For 16 crystals of space group P2_1/m, the density and volume per atom were calculated with PBE in VASP, and the results are collected below. The mean atomic mass listed here follows from the formula and is not an outcome of the calculations.

\begin{tabular}{lrrr}
\hline
crystal & density (g/cm³) & volume per atom (Å³) & mean atomic mass (u) \\
\hline
BN & 2.72 & 7.6 & 12.41 \\
VAl2N3 & 4.76 & 8.5 & 24.49 \\
TiNi & 6.40 & 13.8 & 53.28 \\
MgSnN & 5.62 & 15.5 & 52.34 \\
Ca3TiN3 & 2.97 & 16.8 & 30.02 \\
ScS & 3.59 & 17.8 & 38.51 \\
Sc3W & 6.37 & 20.8 & 79.68 \\
Mg4S & 1.91 & 22.5 & 25.86 \\
NaOs & 7.11 & 24.9 & 106.61 \\
ZrSe3 & 5.18 & 26.3 & 82.03 \\
LiSm & 4.85 & 26.9 & 78.65 \\
Ge2Sb2Se & 5.55 & 28.0 & 93.55 \\
PtICl & 7.02 & 28.2 & 119.14 \\
Bi & 9.53 & 36.4 & 208.98 \\
Na & 1.01 & 37.8 & 22.99 \\
RbBr & 3.19 & 43.0 & 82.69 \\
\hline
\end{tabular}

On the whole, the density is higher where the mean atomic mass is higher, although the rule is not strict. Not every pair fits, however. Compared with MgSnN, RbBr has the higher mean atomic mass, 82.69 u against 52.34 u, and still its density of 3.19 g/cm³ is lower than the 5.62 g/cm³ of MgSnN. Density is the mean atomic mass divided by the volume per atom, so a crystal with heavier atoms can still be less dense if each atom takes up enough room. This is the case for RbBr, with 43.0 Å³ per atom against 15.5 Å³ for MgSnN.